### Crystals of space group P-3m1 that contain nitrogen: calculated maximum atomic spin moment and formation energy

Calculations with VASP at the PBE level supply the maximum atomic spin moment and formation energy of the 8 crystals of space group P-3m1 that contain nitrogen assembled in the table.

| crystal | max. spin moment of an atom (μB) | formation energy (eV/atom) |
|---|---|---|
| HfVN2 | 0.964 | −1.1000 |
| Zr3HfCr2N6 | 2.425 | −1.0281 |
| HfCrN2 | 2.349 | −0.8728 |
| ZrCrN2 | 2.387 | −0.8398 |
| Nb2CrWN4 | 1.178 | −0.7094 |
| Ti4Cr2CN | 2.242 | −0.5076 |
| CrWN2 | 0.120 | −0.3400 |
| Mn9Ag2IrN3 | 3.148 | −0.1186 |

The maximum atomic spin moments do not follow the formation energies in any recognisable way across these crystals.